Listed below are 7 crystals that contain molybdenum and their Poisson's ratio and elastic constant C44, each computed in VASP 6.6.1 with PBE.

```
crystal      structure  Poisson's ratio  C44 (GPa)
PtMoSi    half-Heusler            0.487         10
AlCuWMo          F-43m            0.399         94
TaMo         CsCl type            0.347         65
LiNbMoO6            R3            0.332         12
Ti2MoN3          P-3m1            0.288        189
WMoSb2           P-6m2            0.286        127
W3MoO12            R-3            0.227        182
```

In general, the elastic constant C44 is lower where the Poisson's ratio is higher. Compare AlCuWMo and LiNbMoO6: the Poisson's ratio is higher for AlCuWMo (0.399 against 0.332), whereas the elastic constant C44 of AlCuWMo is higher (94 GPa against 12 GPa). This does not follow the tendency. The mean elastic constant C44 is 134 GPa among the 3 crystals that contain tungsten and 69 GPa among those that do not. The elastic constants C44 range from 10 GPa for PtMoSi to 189 GPa for Ti2MoN3.